## A table of substitution energy and maximum gap near the Fermi level for point defects in crystals that contain tellurium

Here we look at 12 point defects in crystals that contain tellurium. For each one, PBE+D3(BJ) calculations in CP2K gave the substitution energy and maximum gap near the Fermi level shown in the table.

```
crystal      crystal structure                      defect  substitution energy (eV)  max. gap near the Fermi level (eV)
AlCuTe2                  I-42d  Hg-doped, cell of 32 atoms                     0.988                                 1.0
ZnCd2HgTe4                 I-4  Bi-doped, cell of 32 atoms                     1.508                                 0.6
Sb2Te2S                    R3m  As-doped, cell of 35 atoms                     0.779                                 0.5
Zn2HgTe2Se               I-4m2  Li-doped, cell of 30 atoms                    -1.019                                 0.5
InSbTe2S                   R3m   P-doped, cell of 35 atoms                     1.046                                 0.3
BiSb3Te5S                  R3m  As-doped, cell of 40 atoms                     0.717                                 0.3
Sb2TeSeS                   R3m  Si-doped, cell of 35 atoms                     0.175                                 0.2
BiSbTe2S                   R3m  Br-doped, cell of 35 atoms                     0.330                                 0.2
Ga2TeSe                  P-6m2  Br-doped, cell of 32 atoms                    -0.253                                 0.2
Bi3SbTe6                   R3m   P-doped, cell of 30 atoms                     1.231                                 0.2
In4TeSeS2                 P3m1  Bi-doped, cell of 32 atoms                     1.959                                 0.2
BiSb3Te3Se3                R3m   P-doped, cell of 30 atoms                     1.155                                 0.2
```

Start with the extremes: the substitution energy is highest for Bi-doped In4TeSeS2, at 1.959 eV, and lowest for Li-doped Zn2HgTe2Se, at -1.019 eV. Compare the substitution energy and maximum gap near the Fermi level columns: no clear pattern links them. We treat the defects as neutral and take the pure elements as the source and sink of atoms for their energies.